**Crystals that contain germanium: shear modulus and minimum optical phonon frequency**

For 14 crystals that contain germanium, the shear modulus and minimum optical phonon frequency given here were computed with PBEsol, using SIESTA.

```json
[
  {"crystal": "NbGe2", "structure": "I4/mmm", "shear modulus (GPa)": 126, "min. optical phonon at Γ (cm⁻¹)": 172.36},
  {"crystal": "MgCdGe", "structure": "half-Heusler", "shear modulus (GPa)": 25, "min. optical phonon at Γ (cm⁻¹)": 137.50},
  {"crystal": "NiPdGe2", "structure": "Pmn2_1", "shear modulus (GPa)": 54, "min. optical phonon at Γ (cm⁻¹)": 89.80},
  {"crystal": "Ge3C", "structure": "P-4m2", "shear modulus (GPa)": 64, "min. optical phonon at Γ (cm⁻¹)": 109.58},
  {"crystal": "WGe", "structure": "WC type", "shear modulus (GPa)": 102, "min. optical phonon at Γ (cm⁻¹)": 212.17},
  {"crystal": "LiTlGeF6", "structure": "F-43m", "shear modulus (GPa)": 8, "min. optical phonon at Γ (cm⁻¹)": 78.71},
  {"crystal": "CuGePF", "structure": "P4/mmm", "shear modulus (GPa)": 49, "min. optical phonon at Γ (cm⁻¹)": -105.60},
  {"crystal": "Cd3Ni4Ge3", "structure": "P2/m", "shear modulus (GPa)": 56, "min. optical phonon at Γ (cm⁻¹)": 69.91},
  {"crystal": "Li3Ge", "structure": "Fm-3m", "shear modulus (GPa)": 28, "min. optical phonon at Γ (cm⁻¹)": 231.06},
  {"crystal": "GeSnO4", "structure": "Cmmm", "shear modulus (GPa)": 55, "min. optical phonon at Γ (cm⁻¹)": 48.50},
  {"crystal": "Ge2SeS", "structure": "P4/mmm", "shear modulus (GPa)": 46, "min. optical phonon at Γ (cm⁻¹)": -107.69},
  {"crystal": "Li2AgGe", "structure": "F-43m", "shear modulus (GPa)": 34, "min. optical phonon at Γ (cm⁻¹)": 157.87},
  {"crystal": "Li2AlGaGe2", "structure": "R3m", "shear modulus (GPa)": 49, "min. optical phonon at Γ (cm⁻¹)": 73.58},
  {"crystal": "Ge7C", "structure": "P-43m", "shear modulus (GPa)": 48, "min. optical phonon at Γ (cm⁻¹)": 90.99}
]
```

No crystal here exceeds Li3Ge in minimum optical phonon frequency, and none falls below Ge2SeS, whose value of -107.69 cm⁻¹ compares with 231.06 cm⁻¹ for Li3Ge. The shear modulus and the minimum optical phonon frequency show no clear relation in this table.

Where the table gives a negative phonon frequency, that frequency is in fact imaginary, so the crystal is not stable in the structure shown.